For 9 crystals of three elements, the net spin moments per atom were calculated with WC, using SIESTA 5.4.2. The results are gathered in the table below. The crystal structures were relaxed beforehand with r2SCAN, a different method from the one used for these values. The mean atomic mass in the table is not a result of the calculations. It follows directly from the formula.

| crystal | net moment per atom (μB) | mean atomic mass (u) |
|---|---|---|
| NbVO4 (I4_1md) | 0.333 | 35 |
| V4FeS8 (F-43m) | 0.769 | 40 |
| Nb3MoO8 (Cmmm) | 0.186 | 42 |
| MnSe2O6 (P2_1/c) | 0.333 | 34 |
| Sr2MnO4 (I4/mmm) | 0.000 | 42 |
| TiVO4 (P2_12_12_1) | 0.167 | 27 |
| MnCuO2 (I4_122) | 0.905 | 38 |
| Mn2AlCo (F-43m) | 1.859 | 49 |
| V4GaS8 (F-43m) | 0.385 | 41 |

Knowing the net spin moment per atom of a crystal here tells us little about its mean atomic mass.